### Table of Young's modulus, volume per atom, longitudinal speed of sound and Debye temperature, crystals that contain magnesium

The table lists 11 crystals that contain magnesium with their Young's modulus, volume per atom, longitudinal speed of sound and Debye temperature, calculated with PBE in VASP.

| crystal | structure | Young's modulus (GPa) | volume per atom (Å³) | longitudinal speed of sound (km/s) | elastic Debye temperature (K) |
|---|---|---|---|---|---|
| Mg3ZnO4 | Cmmm | 244.5 | 9.7 | 8.2 | 739.7 |
| MgHgSe2 | P3m1 | 38.7 | 28.8 | 3.4 | 175.9 |
| MgTe | zinc blende | 33.5 | 34.5 | 3.7 | 189.8 |
| Mg2C2S3O3 | C2 | 24.6 | 18.6 | 4.9 | 271.7 |
| MgHgTeSe | Pmm2 | 36.2 | 32.1 | 3.2 | 163.6 |
| MgSnN2 | R3m | 141.5 | 14.5 | 6.2 | 453.7 |
| LuMgZn2 | Heusler | 93.3 | 19.1 | 4.0 | 282.1 |
| Mg4TeSe2S | P3m1 | 40.6 | 27.6 | 4.5 | 243.6 |
| Li2MgPbP2O8 | P-3 | 126.3 | 11.1 | 5.8 | 486.2 |
| Mg2Cd2TeSe3 | Pmm2 | 39.6 | 29.9 | 3.7 | 196.6 |
| Mg2ZnCdO4 | Pm | 99.2 | 13.4 | 5.9 | 402.5 |

The volume per atom and the Debye temperature tend to move in opposite directions. An exception is MgTe: its volume per atom is larger than that of MgHgSe2 (34.5 Å³ against 28.8 Å³), yet its Debye temperature is higher (189.8 K against 175.9 K). Of all entries, the volume per atom is largest for MgTe, at 34.5 Å³, and smallest for Mg3ZnO4, at 9.7 Å³.